For 10 crystals of space group P2_13 we calculated the lattice parameter a and density with SCAN in VASP 6.6.1, and the results are in the table below.

```
crystal  a (Å)  density (g/cm³)
SnSO      5.73              5.9
ZrSO      5.72              5.0
HfSO      5.64              8.4
RhGe      4.90              9.9
PtSi      4.88             12.7
RuGe      4.83             10.2
RuSi      4.67              8.4
AlNi      4.56              6.0
NiSi      4.45              6.5
CoSi      4.37              6.9
```

In this table the lattice parameter a and the density do not seem to be related in any clear way. The density ranges from 5.0 g/cm³ for ZrSO up to 12.7 g/cm³ for PtSi. If we split the table, the 3 crystals that contain sulfur average 6.4 g/cm³ in density, and the remaining ones 8.7 g/cm³.